In the following table I have gathered the mean nearest-neighbour distance and density of 11 crystals that contain silver, which were obtained from PBEsol calculations carried out in the unnamed plane-wave code. The mean atomic mass is included for comparison, and it is obtained from the chemical formula rather than from the calculations.

```
crystal	mean nearest-neighbour distance (Å)	mean atomic mass (u)	density (g/cm³)
Ag3AuPb3Bi (Pmm2)	2.97	168.89	11.895
In3AgAu (C2)	2.82	129.86	9.751
Ag2HgSiTe4 (I-42m)	2.63	119.35	6.482
In4Ag (I4/mmm)	3.10	113.43	8.118
Na4AgAu3Te2Se2 (Fmm2)	2.88	100.32	7.303
NaGa2AgTe4 (I-4)	2.69	97.59	5.116
CoAgMo6 (Pm-3)	2.47	92.81	10.403
CoAgO2 (P6_3/mmc)	1.95	49.70	7.706
ZnCuAgSiS4 (I-4)	2.23	49.14	4.335
ScAlCuAgS4 (I-4)	2.32	46.45	3.786
AgSi2P3 (Cm)	2.26	42.83	3.723
```

The two ends of the range of density are Ag3AuPb3Bi, with the highest density of 11.895 g/cm³, and AgSi2P3, with the lowest density of 3.723 g/cm³. The density and the mean atomic mass appear to be linked, since a higher density generally comes with a higher mean atomic mass in this set.

CoAgMo6 does not follow this trend, however: its density is higher than that of Ag2HgSiTe4 (10.403 g/cm³ against 6.482 g/cm³), yet its mean atomic mass, 92.81 u, is lower than the 119.35 u of Ag2HgSiTe4. Since the atoms of Ag2HgSiTe4 take up more room than those of CoAgMo6 (30.57 Å³ against 14.81 Å³), it ends up less dense despite its heavier atoms. Density being mean atomic mass over volume per atom, this difference in volume accounts for the result. The crystals CoAgO2 and NaGa2AgTe4 break the pattern as well, since CoAgO2 combines the higher density of the two (7.706 g/cm³ vs. 5.116 g/cm³) with a lower mean atomic mass (49.70 u vs. 97.59 u). Although the atoms of NaGa2AgTe4 are heavier, it is the less dense of the two. This is because they take up more room, with a volume per atom of 31.68 Å³ compared with 10.71 Å³ for CoAgO2, and density is the mean atomic mass divided by the volume per atom.